**Crystals of space group I-43d: band gap and mean nearest-neighbour distance**

The table lists band gap and mean nearest-neighbour distance for 8 crystals of space group I-43d. All values were calculated at the PBEsol level with VASP. Band gaps from PBEsol generally underestimate measured values.

```
crystal,band gap (eV),mean nearest-neighbour distance (Å)
Si3Bi4O12,4.0,1.76
Si3N4,3.9,1.75
Ge3N4,1.9,1.85
Sn3N4,0.3,2.06
La4Sn3,0.0,3.22
Zr3As4,0.0,2.77
La3Pt3Bi4,0.0,2.91
Lu2C3,0.0,1.77
```

In most cases, the larger the mean nearest-neighbour distance, the smaller the band gap. Sn3N4 departs from the tendency relative to Lu2C3: mean nearest-neighbour distance 2.06 Å against 1.77 Å, band gap 0.3 eV against 0.0 eV. Its band gap is thus larger although its mean nearest-neighbour distance is larger. Band gap decreases at every step down the group in the series Si3N4 3.9 eV, Ge3N4 1.9 eV, Sn3N4 0.3 eV. Si3N4 and Lu2C3 have nearly the same mean nearest-neighbour distance (1.75 Å and 1.77 Å) but clearly different band gap (3.9 eV and 0.0 eV).